**Computed band gap, density of states near the Fermi level and bulk modulus: crystals that contain arsenic**

The table lists band gap, density of states near the Fermi level and bulk modulus for 14 crystals that contain arsenic, calculated with LDA in SIESTA.

```json
[
  {"crystal": "Ga3AsN2", "structure": "I-4m2", "band gap (eV)": 0.00, "DOS within 0.2 eV of the Fermi level (states/eV per atom)": 0.1, "bulk modulus (GPa)": 131.90},
  {"crystal": "TiAs", "structure": "rock salt", "band gap (eV)": 0.00, "DOS within 0.2 eV of the Fermi level (states/eV per atom)": 0.7, "bulk modulus (GPa)": 130.40},
  {"crystal": "In3AsN2", "structure": "I-4m2", "band gap (eV)": 0.00, "DOS within 0.2 eV of the Fermi level (states/eV per atom)": 0.2, "bulk modulus (GPa)": 100.09},
  {"crystal": "GaInAsN", "structure": "P3m1", "band gap (eV)": 0.00, "DOS within 0.2 eV of the Fermi level (states/eV per atom)": 0.1, "bulk modulus (GPa)": 95.82},
  {"crystal": "YAs", "structure": "rock salt", "band gap (eV)": 0.00, "DOS within 0.2 eV of the Fermi level (states/eV per atom)": 0.1, "bulk modulus (GPa)": 89.70},
  {"crystal": "AlAs", "structure": "rock salt", "band gap (eV)": 0.00, "DOS within 0.2 eV of the Fermi level (states/eV per atom)": 0.4, "bulk modulus (GPa)": 86.40},
  {"crystal": "GaAlAs2", "structure": "P4/mmm", "band gap (eV)": 0.00, "DOS within 0.2 eV of the Fermi level (states/eV per atom)": 0.5, "bulk modulus (GPa)": 85.63},
  {"crystal": "GaAs", "structure": "NiAs type", "band gap (eV)": 0.00, "DOS within 0.2 eV of the Fermi level (states/eV per atom)": 0.4, "bulk modulus (GPa)": 84.14},
  {"crystal": "ScSn3As4", "structure": "Pm-3m", "band gap (eV)": 0.00, "DOS within 0.2 eV of the Fermi level (states/eV per atom)": 0.3, "bulk modulus (GPa)": 81.33},
  {"crystal": "AlInAs2", "structure": "P4/mmm", "band gap (eV)": 0.00, "DOS within 0.2 eV of the Fermi level (states/eV per atom)": 0.5, "bulk modulus (GPa)": 80.77},
  {"crystal": "AlIn2As3", "structure": "P-3m1", "band gap (eV)": 0.00, "DOS within 0.2 eV of the Fermi level (states/eV per atom)": 0.5, "bulk modulus (GPa)": 78.39},
  {"crystal": "SnAs", "structure": "rock salt", "band gap (eV)": 0.00, "DOS within 0.2 eV of the Fermi level (states/eV per atom)": 0.3, "bulk modulus (GPa)": 74.46},
  {"crystal": "MgHg2AsP", "structure": "P3m1", "band gap (eV)": 0.00, "DOS within 0.2 eV of the Fermi level (states/eV per atom)": 0.2, "bulk modulus (GPa)": 71.22},
  {"crystal": "ZnSnAs2", "structure": "R3m", "band gap (eV)": 0.00, "DOS within 0.2 eV of the Fermi level (states/eV per atom)": 0.1, "bulk modulus (GPa)": 60.29}
]
```

The bulk modulus is highest for Ga3AsN2, at 131.90 GPa, and lowest for ZnSnAs2, at 60.29 GPa. Between the density of states near the Fermi level and the bulk modulus of these crystals no clear connection appears. Mean bulk modulus: 109.27 GPa for the 3 crystals that contain nitrogen, 83.88 GPa for the rest.